This table contains minimum optical phonon frequency, volume per atom, formation energy and maximum zone-centre phonon frequency without LO shift of 10 crystals that contain bismuth, computed at the MACE-MPA-0 level with MACE.

```
crystal     structure  min. optical phonon at Γ (cm⁻¹)  volume per atom (Å³)  formation energy (eV/atom)  max. phonon at Γ, no LO shift (cm⁻¹)
KLaSnBiO6       F-43m                             -253                 15.06                     -1.9009                                711.64
AlRuBi2O6        I4/m                             -162                 11.82                     -1.5726                                606.03
Al4GaBiAs4        R3m                               34                 24.85                     -0.3398                                344.62
Al6GaBiAs6        R3m                               30                 24.53                     -0.3718                                360.30
La2ScBiO6       Fm-3m                             -288                 15.43                     -2.5903                                746.12
Ge2Bi2Te5          Cm                              -85                 33.74                     -0.1464                                155.68
Pb4Bi2O        I4/mmm                             -141                 29.99                     -0.2552                                 82.35
ScAl2BiO6       P-3m1                               84                 11.78                     -2.7298                                765.82
Sc2BiBrO4      P4/mmm                               28                 18.61                     -2.5522                                474.92
KFe2BiAs         I4mm                               47                 22.59                     -0.0670                                230.29
```

In general, the volume per atom is smaller where the maximum zone-centre phonon frequency without LO shift is higher. One exception is given by La2ScBiO6 and AlRuBi2O6, with values of maximum zone-centre phonon frequency without LO shift of 746.12 cm⁻¹ and 606.03 cm⁻¹ and values of volume per atom of 15.43 Å³ and 11.82 Å³. Here the crystal with the higher maximum zone-centre phonon frequency without LO shift, La2ScBiO6, has the larger volume per atom. The volume per atom ranges from 11.78 Å³ for ScAl2BiO6 to 33.74 Å³ for Ge2Bi2Te5. Imaginary phonon frequencies are listed as negative values in the table. Where such values occur, the structure is not stable in the given form. Calculations of this kind leave open whether all of these crystals can be made, and some of them exist only on paper.